**Calculated values of work function and maximum atomic spin moment across films that contain nickel**

For 14 films that contain nickel, we calculated the work function and maximum atomic spin moment with LDA, using SIESTA, and the results are collected in the table below. The calculations start from structures that had already been relaxed with PBEsol.

```
crystal          crystal structure                    film  work function (eV)  max. spin moment of an atom (μB)
Co2Ni3(001)                   Immm                  12.2 Å                 4.3                             1.825
FeNi3(311)              Cu3Au type                   5.3 Å                 4.5                             3.104
CoNi(11-20)                   R-3m                   7.3 Å                 4.5                             1.838
FeCoNi2(110)                  P4mm                   6.9 Å                 4.6                             2.912
FeNiB(110)                    Fmmm                   7.1 Å                 4.6                             2.777
Fe2Ni3(100)                   C2/m                   3.6 Å                 4.6                             2.910
FeNi(10-10)                   R-3m                   5.7 Å                 4.7                             2.956
Co2NiPt(001)                     –  9 Å, Ni at the surface                 4.8                             1.768
MnFeNi2(110)                  Pmmm                   8.0 Å                 4.8                             3.481
Ni4Ag3Au11(110)                  –  8 Å, Ni at the surface                 4.9                             0.493
Fe2CoNi(110)                  Pmmm                   4.0 Å                 4.9                             2.820
MnNi3(111)              Cu3Au type                   6.1 Å                 5.0                             3.488
NiPd(10-10)                   R-3m                   3.8 Å                 5.0                             0.927
TiNiO3(0001)                   R-3                  13.6 Å                 7.0                             1.374
```

No clear connection between the work function and the maximum atomic spin moment emerges from these values. The maximum atomic spin moment ranges from 0.493 μB for Ni4Ag3Au11(110) up to 3.488 μB for MnNi3(111).